For 11 crystals with the rock-salt structure I calculated densities of states near the Fermi level with SCAN. The runs were done in GPAW, and the results are in the table. The input structures are r2SCAN-relaxed. The mean atomic mass is not a calculated result. It follows directly from the formula.

| crystal | DOS within 0.2 eV of the Fermi level (states/eV per atom) | mean atomic mass (u) |
|---|---|---|
| CdO | 0.015 | 64 |
| TaC | 0.300 | 96 |
| CdTe | 0.438 | 120 |
| NbN | 0.471 | 53 |
| ZnTe | 0.489 | 96 |
| InC | 0.503 | 63 |
| SiSn | 0.503 | 73 |
| GaP | 0.516 | 50 |
| GaAs | 0.520 | 72 |
| GaSb | 0.528 | 96 |
| InAs | 0.547 | 95 |

In this set, mean atomic mass does not follow density of states near the Fermi level in any clear way. Of all entries, InAs has the highest density of states near the Fermi level, at 0.547 states/eV per atom. CdO has the lowest, at 0.015 states/eV per atom. In the series GaP 0.516 states/eV per atom, GaAs 0.520 states/eV per atom, GaSb 0.528 states/eV per atom, only one element changes, down a group, and density of states near the Fermi level increases each time.